Table of crystals of three elements with mean nearest-neighbour distance and c-axis Drude plasma energy

For 14 crystals of three elements I ran PBE calculations in VASP 6.6.1. The table gives the resulting mean nearest-neighbour distance and c-axis Drude plasma energy.

```
crystal            mean nearest-neighbour distance (Å)  c-axis Drude plasma energy (eV)
ZrNbC2 (R-3m)                                   2.2769                              5.8
FeCoPd2 (I-4m2)                                 2.6734                              5.8
Al2Cu2Ag (R3m)                                  2.6282                              7.0
YAu2Si2 (I4/mmm)                                2.5897                              5.0
HfTi2C3 (I4/mmm)                                2.1550                              3.2
CaRh2P2 (I4/mmm)                                2.4794                              3.6
NiCu3Ru (I4mm)                                  2.5322                              3.3
SrRh2P2 (I4/mmm)                                2.5443                              4.0
TiMoC (P3m1)                                    2.1191                              2.2
CoNiRu2 (P-6m2)                                 2.5443                              4.3
Zr2TiC3 (P-3m1)                                 2.2828                              3.4
Al2CoNi2 (I4/mmm)                               2.4515                              4.2
NiRuSi3 (I4mm)                                  2.3821                              3.3
BaRh2P2 (I4/mmm)                                2.5659                              3.8
```

A higher c-axis Drude plasma energy tends to go with a larger mean nearest-neighbour distance, though not in every case. ZrNbC2 and BaRh2P2 go against this. ZrNbC2 has the higher c-axis Drude plasma energy (5.8 eV against 3.8 eV), yet its mean nearest-neighbour distance is smaller: 2.2769 Å against 2.5659 Å. The c-axis Drude plasma energy is highest for Al2Cu2Ag, with 7.0 eV, and lowest for TiMoC, with 2.2 eV. CaRh2P2 3.6 eV, SrRh2P2 4.0 eV, BaRh2P2 3.8 eV: one element moves down the periodic table, and the c-axis Drude plasma energy goes up and down.